### Table of band gaps for crystals of three elements

Listed here are 11 crystals of three elements with their band gaps. The values were calculated with r2SCAN+D3(BJ), using VASP. The geometries were taken from an earlier relaxation with PBE. The mean atomic mass is not a calculated result but follows directly from the formula.

| crystal | mean atomic mass (u) | band gap (eV) |
|---|---|---|
| Sm3InN (Pm-3m) | 116.0 | 0.00 |
| In3AsP2 (C222) | 80.2 | 0.52 |
| CdSnO3 (R32) | 55.8 | 0.86 |
| AlIn3N4 (Pm-3m) | 53.4 | 0.84 |
| InAlN2 (P4/mmm) | 42.5 | 1.67 |
| BaAl4Si3 (P4/mmm) | 41.2 | 0.00 |
| KCuF2 (P4/mmm) | 35.2 | 0.00 |
| Al4GaP5 (I-4) | 33.3 | 1.96 |
| NaCuF2 (P4/mmm) | 31.1 | 0.00 |
| LiCuF2 (P4/mmm) | 27.1 | 0.00 |
| Al2CS (R3m) | 24.5 | 1.24 |

The mean atomic mass and the band gap show no clear relation in this table. Crystals that contain aluminium, 5 in number, show a mean band gap of 1.14 eV, compared with 0.23 eV for the rest.